### Calculated mean nearest-neighbour distance and density for crystals that contain sodium

Calculations with PET-MAD-S 1.6 in UPET 0.3.1 give the mean nearest-neighbour distance and density shown here. The set holds 14 crystals that contain sodium. The calculations do not give the mean atomic mass. It follows directly from the formula.

| crystal | structure | mean nearest-neighbour distance (Å) | mean atomic mass (u) | density (g/cm³) |
|---|---|---|---|---|
| NaBi3 | P6_3/mmc | 3.39 | 162.5 | 9.0 |
| NaTl | Fd-3m | 3.24 | 113.7 | 7.2 |
| Na2HgSn | F-43m | 3.13 | 91.3 | 6.4 |
| Na4Ag3AuTe2Se2 | Fmm2 | 2.88 | 85.5 | 6.0 |
| NaCoO2 | R-3m | 2.03 | 28.5 | 5.1 |
| NaLaTi2O6 | P4/mmm | 2.08 | 35.4 | 5.0 |
| NaNbN2 | R-3m | 2.20 | 36.0 | 5.0 |
| Na4AuBiS4 | C2/m | 2.67 | 62.6 | 4.2 |
| Na2YTe2F | Cmmm | 2.71 | 68.2 | 4.0 |
| Na3LiNb4O12 | C2 | 1.97 | 32.0 | 4.0 |
| BaNa2MgP2O8 | P-3 | 1.78 | 28.4 | 3.9 |
| Na2CdCl4 | Pbam | 2.68 | 42.9 | 3.0 |
| Na2MgC2O6 | R-3 | 1.55 | 17.3 | 2.8 |
| Na3LiF4 | Pm-3m | 2.25 | 19.0 | 2.8 |

Look at mean atomic mass and density side by side. A higher mean atomic mass usually comes with a higher density. Na2YTe2F goes against this. Its mean atomic mass is higher than that of NaCoO2, 68.2 u against 28.5 u. Yet its density is lower: 4.0 g/cm³ against 5.1 g/cm³. Of the two, Na2YTe2F has the heavier atoms. Still, it is the less dense one. Its atoms take up more room: 28.52 Å³ per atom against 9.28 Å³ for NaCoO2. Density is mean atomic mass over volume per atom, so this explains it.